**Crystals of space group P3m1: densities of states near the Fermi level**

Below are 12 crystals of space group P3m1. Their densities of states near the Fermi level were calculated with r2SCAN. The program was GPAW. The column with the mean atomic mass needs no calculation. The formula determines it.

| crystal | DOS within 0.2 eV of the Fermi level (states/eV per atom) | mean atomic mass (u) |
|---|---|---|
| Ta2CrMoP4 | 0.51 | 79 |
| SiSn2Pb5 | 0.24 | 163 |
| ZrNb3Al2C2 | 0.37 | 56 |
| ZrHfNbN3 | 0.35 | 67 |
| Nb3WMo2C3 | 0.36 | 77 |
| Ge6SnPb | 0.23 | 95 |
| TiNb2CN2 | 0.45 | 46 |
| AlB2P2N | 0.19 | 21 |
| SiC | 0.16 | 20 |
| VWCN | 0.54 | 65 |
| Hg2PCl | 0.14 | 117 |
| AlBSbN | 0.07 | 43 |

In this table the density of states near the Fermi level and the mean atomic mass show no clear relation. The density of states near the Fermi level ranges from 0.07 states/eV per atom for AlBSbN to 0.54 states/eV per atom for VWCN.